Computed density of states near the Fermi level and work function for a set of films with (101) faces

Listed below are 15 films with (101) faces with their density of states near the Fermi level and work function. All values were computed with PBE using GPAW. The geometries were taken from a prior relaxation with PBEsol.

```
crystal	crystal structure	film	DOS within 0.2 eV of the Fermi level (states/eV per atom)	work function (eV)
PdPt(101)	P4/mmm	13.5 Å	1.88	5.422
BaIr2P2(101)	I4/mmm	3.8 Å	1.04	4.465
FePt(101)	P4/mmm	4.4 Å	0.99	4.757
Ta2Si(101)	I4/mcm	9.7 Å	0.83	3.977
Co2Sn3Bi(101)	–	8 Å, Bi at the surface	0.82	4.031
FeNi(101)	P4/mmm	12.1 Å	0.79	4.966
TiH2(101)	I4/mmm	5.0 Å	0.67	4.128
RhPb2(101)	I4/mcm	6.6 Å	0.57	3.947
Hf3ZnGe2(101)	–	8 Å, Zn at the surface	0.49	4.153
TaP4(101)	P4/mmm	10.8 Å	0.45	4.669
BaCu2As2(101)	I4/mmm	11.8 Å	0.44	4.370
Al2Cu(101)	I4/mcm	11.3 Å	0.38	4.429
WSi2(101)	I4/mmm	14.8 Å	0.37	5.017
CoNiSi4(101)	P4/mmm	12.3 Å	0.26	4.889
YB2C2(101)	P4/mbm	8.8 Å	0.21	3.471
```

The density of states near the Fermi level is highest for PdPt(101) and lowest for YB2C2(101), at 1.88 states/eV per atom and 0.21 states/eV per atom respectively. No clear relation between work function and density of states near the Fermi level appears in this table.